The table below gives the energy above the bulk, band gap, ionisation energy and electron affinity for 7 sheets that contain oxygen, all of them calculated with optB88-vdW in CP2K 2026.2.

| crystal | form | energy above the bulk (J/m²) | band gap (eV) | ionisation energy (eV) | electron affinity (eV) |
|---|---|---|---|---|---|
| CdH2O2 | single layer | 0.60 | 2.54 | 4.7 | 2.153 |
| LiH2NO3 | 2 layers | 0.72 | 2.59 | 5.9 | 3.322 |
| WMoBr4O4 | single layer | 0.17 | 0.72 | 6.9 | 6.213 |
| Ti2CO2 | 2 layers | 0.56 | 1.06 | 7.0 | 5.950 |
| Bi4BrCl3O4 | single layer | 0.46 | 2.54 | 7.9 | 5.369 |
| MoO3 | single layer | 0.48 | 1.70 | 8.7 | 7.044 |
| Nb2O5 | 2 layers | 0.65 | 2.58 | 9.6 | 6.986 |

The calculated band gap is smallest for WMoBr4O4, with 0.72 eV, and largest for LiH2NO3, with 2.59 eV. Crystals with a larger band gap tend to have a higher energy above the bulk as well, although the trend is not strict. This does not hold for Bi4BrCl3O4 and Ti2CO2. Although Bi4BrCl3O4 has the larger band gap (2.54 eV against 1.06 eV), its energy above the bulk (0.46 J/m²) is lower than that of Ti2CO2 (0.56 J/m²). I find a clear difference in energy above the bulk between LiH2NO3 and Bi4BrCl3O4, 0.72 J/m² against 0.46 J/m², even though their band gaps are close at 2.59 eV and 2.54 eV.